For 9 crystals that contain oxygen, we collect here the band gaps as calculated with WC using Quantum ESPRESSO. Before these calculations, all structures were relaxed with r2SCAN. Only the mean atomic mass is not computed here. It is fixed by the formula of each crystal.

\begin{tabular}{lrr}
\hline
crystal & mean atomic mass (u) & band gap (eV) \\
\hline
SrLaCuO4 (Cmmm) & 50.6 & 0.0 \\
RuO2 (fluorite) & 44.4 & 0.6 \\
NbPb2SbO6 (Pmm2) & 72.5 & 0.6 \\
BaSnO3 (cubic perovskite) & 60.8 & 0.7 \\
BaAl2SnO6 (I-42m) & 40.6 & 0.9 \\
TaNb2VO10 (Pm) & 41.3 & 1.5 \\
Ta2PbBi2O9 (I4/mmm) & 80.8 & 1.8 \\
Ca3WO6 (R-3) & 40.0 & 3.4 \\
ZrHfO4 (Pc) & 55.6 & 4.0 \\
\hline
\end{tabular}

The band gap spans from 0.0 eV for SrLaCuO4 up to 4.0 eV for ZrHfO4. For these crystals, the band gap and the mean atomic mass appear to vary independently of each other.